### Calculated density of states near the Fermi level, degree of spin polarisation near the Fermi level and net spin moment per atom of crystals of space group I4/mmm that contain oxygen

Calculations with PBEsol, run in VASP 6.6.1, supply the density of states near the Fermi level, degree of spin polarisation near the Fermi level and net spin moment per atom of the 14 crystals of space group I4/mmm that contain oxygen in the table.

<table>
<tr><th>crystal</th><th>DOS within 0.2 eV of the Fermi level (states/eV per atom)</th><th>degree of spin polarisation (%)</th><th>net moment per atom (μB)</th></tr>
<tr><td>Mg4MnO5</td><td>0.054</td><td>11</td><td>0.5</td></tr>
<tr><td>Gd2BiO2</td><td>0.139</td><td>10</td><td>2.8</td></tr>
<tr><td>In2NiO4</td><td>0.273</td><td>17</td><td>0.1</td></tr>
<tr><td>Mn3Zn2O5</td><td>0.294</td><td>20</td><td>1.4</td></tr>
<tr><td>La2FeO4</td><td>0.323</td><td>42</td><td>0.4</td></tr>
<tr><td>Sr2Fe2Se2OF2</td><td>0.504</td><td>31</td><td>0.9</td></tr>
<tr><td>Sr2RuS2O2</td><td>0.538</td><td>26</td><td>0.3</td></tr>
<tr><td>Ba2Ni2S2OF2</td><td>0.556</td><td>25</td><td>0.1</td></tr>
<tr><td>Nd2PdO4</td><td>1.673</td><td>96</td><td>0.8</td></tr>
<tr><td>Ce2AsO2</td><td>1.713</td><td>95</td><td>0.2</td></tr>
<tr><td>Ce2SbO2</td><td>1.841</td><td>94</td><td>0.2</td></tr>
<tr><td>Pr2ZnO4</td><td>1.853</td><td>98</td><td>0.6</td></tr>
<tr><td>Nd2FeO4</td><td>1.911</td><td>69</td><td>1.2</td></tr>
<tr><td>Pr2AuO4</td><td>1.973</td><td>97</td><td>0.5</td></tr>
</table>

Of all entries, Pr2AuO4 shows the highest density of states near the Fermi level (1.973 states/eV per atom), while Mg4MnO5 shows the lowest (0.054 states/eV per atom). A higher degree of spin polarisation near the Fermi level usually goes with a higher density of states near the Fermi level, although the trend is not strict. La2FeO4 and Ba2Ni2S2OF2 run against this trend: La2FeO4 has the higher degree of spin polarisation near the Fermi level (42 % against 25 %), yet its density of states near the Fermi level is lower, 0.323 states/eV per atom against 0.556 states/eV per atom. Another pair runs against the tendency. Although Nd2PdO4 shows the higher degree of spin polarisation near the Fermi level (96 %, compared with 69 % for Nd2FeO4), its density of states near the Fermi level of 1.673 states/eV per atom is lower than that of Nd2FeO4 (1.911 states/eV per atom).